For 11 crystals with the cubic Laves structure, Debye temperature and mean nearest-neighbour distance were calculated with PET-OMAD-S, using UPET. The results are collected below.

| crystal | elastic Debye temperature (K) | mean nearest-neighbour distance (Å) |
|---|---|---|
| RbSb2 | 182.78 | 3.41 |
| NaAg2 | 232.07 | 2.94 |
| SrIr2 | 248.38 | 2.86 |
| NaPt2 | 304.08 | 2.80 |
| MgPt2 | 305.39 | 2.77 |
| NbW2 | 315.11 | 2.78 |
| MgAl2 | 328.04 | 2.86 |
| MgZn2 | 335.10 | 2.71 |
| YRh2 | 346.50 | 2.78 |
| HfNi2 | 358.81 | 2.56 |
| V2W | 375.30 | 2.58 |

For most crystals, the higher the Debye temperature, the smaller the mean nearest-neighbour distance. Compare MgAl2 and MgPt2. With 328.04 K, the Debye temperature of MgAl2 is higher than the 305.39 K of MgPt2, yet its mean nearest-neighbour distance, 2.86 Å, is larger than 2.77 Å.